Density and mean nearest-neighbour distance of crystals of three elements

Tblite 0.8.0 calculations with GFN1-xTB supplied the density and mean nearest-neighbour distance of the 17 crystals of three elements tabulated below. The column of mean atomic masses is taken from the formulas and not from the calculations.

```
crystal,structure,density (g/cm³),mean nearest-neighbour distance (Å),mean atomic mass (u)
PdB3P3,Amm2,3.3,1.849,33.1
B7SbP8,Pmm2,2.8,1.905,27.8
TiSi5C6,R3,3.2,1.932,21.7
HfTi3N4,P4/mmm,8.3,2.051,47.3
Ti4WC5,R-3m,7.6,2.115,43.5
Ge12SnC3,Pm,5.3,2.217,64.1
Ga4As3N,P-43m,5.2,2.288,64.7
Al6AsP5,P31m,2.5,2.396,32.6
Al8SbP7,R3m,2.6,2.399,34.7
Al4GaP5,I-4m2,2.6,2.406,33.3
Al2GaP3,I-4m2,2.8,2.407,36.1
In4P3N,P-43m,4.8,2.418,70.8
GaAlAs2,F-43m,4.5,2.443,61.6
Ga3InAs4,Cc,5.3,2.480,78.0
LiHgSi12,P6/mmm,2.0,2.481,38.9
ZrTi3Se8,P-4m2,5.2,2.489,72.2
Si3GeSn6,Cm,5.1,2.561,86.9
```

Between PdB3P3, at 1.849 Å, and Si3GeSn6, at 2.561 Å, lie all other mean nearest-neighbour distances of the table. In most cases, a crystal whose mean atomic mass is higher also has a larger mean nearest-neighbour distance. HfTi3N4 runs against this tendency: its mean atomic mass of 47.3 u is higher than that of Al4GaP5 (33.3 u), yet its mean nearest-neighbour distance, 2.051 Å, is smaller than the 2.406 Å of Al4GaP5. Likewise, Ge12SnC3 has a higher mean atomic mass than Al2GaP3 (64.1 u compared with 36.1 u), while its mean nearest-neighbour distance is smaller, at 2.217 Å against 2.407 Å. PdB3P3 and Al4GaP5 have nearly the same mean atomic mass, 33.1 u and 33.3 u, but clearly different mean nearest-neighbour distances, 1.849 Å and 2.406 Å.